# Computed formation energy, density and mean nearest-neighbour distance for crystals of space group P3m1

The table lists the formation energy, density and mean nearest-neighbour distance of 11 crystals of space group P3m1, calculated with PBEsol in VASP. Mean atomic mass is included as a quantity fixed by the formula, independent of the calculations.

```
crystal	formation energy (eV/atom)	density (g/cm³)	mean atomic mass (u)	mean nearest-neighbour distance (Å)
Cu2Ag7Sn3	0.14	9.527	103.2	2.79
Zn3Hg3Te5O	-0.18	7.067	121.0	2.56
Al3In3As2N4	-0.28	5.228	52.6	2.11
ZnBeHgS3	-0.60	5.317	61.9	2.24
Zn5CdSe6	-0.63	5.417	76.1	2.46
Zr3Hf3C4	-0.79	9.401	85.7	2.24
AlGaB2N4	-0.84	4.328	21.8	1.67
Mg3Cd3Se2S4	-0.96	3.877	58.0	2.50
Mg3Co5O8	-1.39	4.517	31.0	1.94
LaInO3	-2.46	7.034	60.3	2.26
ZrSi2GeO8	-2.63	2.291	29.0	1.66
```

Among the crystals listed, Cu2Ag7Sn3 has the largest mean nearest-neighbour distance (2.79 Å) and ZrSi2GeO8 the smallest (1.66 Å). The table shows a tendency for mean atomic mass and mean nearest-neighbour distance to increase together: where the mean atomic mass is higher, the mean nearest-neighbour distance is mostly larger. Zr3Hf3C4 and Mg3Cd3Se2S4 run against this tendency. The mean atomic mass of Zr3Hf3C4 is higher (85.7 u against 58.0 u), yet its mean nearest-neighbour distance is smaller (2.24 Å against 2.50 Å).